For 17 crystals that contain carbon, mean nearest-neighbour distance and Debye temperature were calculated with PBEsol in Quantum ESPRESSO and are given in the table.

| crystal | structure | mean nearest-neighbour distance (Å) | elastic Debye temperature (K) |
|---|---|---|---|
| Nb2AsC | P6_3/mmc | 2.3233 | 555.6 |
| ZrTaC2 | R-3m | 2.2524 | 642.7 |
| Hf2TaC2N | P-3m1 | 2.2498 | 559.7 |
| NbC | NiAs type | 2.2230 | 645.7 |
| TaW2C3 | P-6m2 | 2.1936 | 598.5 |
| Al2TeC | P-4m2 | 2.1793 | 388.7 |
| TiTaC2 | R-3m | 2.1792 | 708.7 |
| SiGe2C | P-4m2 | 2.1408 | 516.6 |
| Cu2C | antifluorite | 2.1266 | 481.2 |
| ScAl3C3 | P6_3/mmc | 2.0583 | 947.3 |
| TiC | zinc blende | 2.0288 | 426.9 |
| Al4C3 | R-3m | 1.9652 | 907.2 |
| Al2CO | R-3m | 1.9549 | 937.8 |
| WSiC2 | Pmc2_1 | 1.9089 | 540.6 |
| LaCN2F | Cmcm | 1.7571 | 399.6 |
| Ti2CN4 | P-3m1 | 1.6401 | 421.8 |
| SiC7 | P-43m | 1.6246 | 1725.2 |

The data gave no sign of a clear link between mean nearest-neighbour distance and Debye temperature. Crystals that contain silicon, 3 in all, averaged 927.5 K in Debye temperature, against 615.8 K for the remaining ones.